# Calculated values: net spin moment per atom, degree of spin polarisation near the Fermi level and density of states near the Fermi level of crystals that contain cobalt

The table lists the calculated net spin moment per atom, degree of spin polarisation near the Fermi level and density of states near the Fermi level of 13 crystals that contain cobalt, obtained with vdW-DF-cx in SIESTA. Structural relaxation was carried out beforehand with PBE. Mean atomic masses are obtained from the formulas alone and are not results of the calculations.

| crystal | net moment per atom (μB) | mean atomic mass (u) | degree of spin polarisation (%) | DOS within 0.2 eV of the Fermi level (states/eV per atom) |
|---|---|---|---|---|
| FeCo4 (Immm) | 1.803 | 58.32 | 67.87 | 1.02 |
| Co5NiRu (Cm) | 1.152 | 64.92 | 35.84 | 1.49 |
| CoRh (R-3m) | 1.110 | 80.92 | 25.35 | 1.55 |
| Co3Cu2 (Immm) | 0.952 | 60.78 | 68.87 | 1.06 |
| CoNi3Pd2 (Amm2) | 0.751 | 74.64 | 76.59 | 1.40 |
| Co2Cu2Ag (R3m) | 0.648 | 70.57 | 67.75 | 1.00 |
| Co2NiRu3 (P-3m1) | 0.504 | 79.96 | 6.62 | 1.40 |
| La2FeCoO6 (P4/mmm) | 0.457 | 48.86 | 68.34 | 0.56 |
| TlCo2S2 (I4/mmm) | 0.327 | 77.27 | 19.70 | 0.72 |
| CoNiCuSn (P2_1/m) | 0.306 | 74.97 | 48.37 | 1.01 |
| ZrHfCo6B (P4mm) | 0.287 | 70.46 | 50.86 | 0.81 |
| FeCoB2 (Amm2) | 0.209 | 34.10 | 34.40 | 0.65 |
| Al4Co2WMo (Pmm2) | 0.082 | 63.20 | 4.79 | 0.83 |

CoRh has the highest density of states near the Fermi level in the table (1.55 states/eV per atom), and La2FeCoO6 has the lowest density of states near the Fermi level (0.56 states/eV per atom). Where the density of states near the Fermi level is higher, the net spin moment per atom is mostly larger as well. Compared with La2FeCoO6, Al4Co2WMo has the higher density of states near the Fermi level (0.83 states/eV per atom against 0.56 states/eV per atom), yet its net spin moment per atom is smaller, at 0.082 μB against 0.457 μB. The same holds for CoNi3Pd2 and FeCo4: although the density of states near the Fermi level of CoNi3Pd2 (1.40 states/eV per atom) is higher than that of FeCo4 (1.02 states/eV per atom), the net spin moment per atom of CoNi3Pd2 (0.751 μB) is smaller than that of FeCo4 (1.803 μB). The mean density of states near the Fermi level is 1.32 states/eV per atom for the 4 crystals that contain nickel and 0.91 states/eV per atom for the others. For FeCo4 and CoNiCuSn, the density of states near the Fermi level is almost the same (1.02 states/eV per atom, 1.01 states/eV per atom), while the net spin moment per atom differs clearly (1.803 μB, 0.306 μB).

These results say nothing about whether each crystal can be made, and some of them have only been proposed on paper.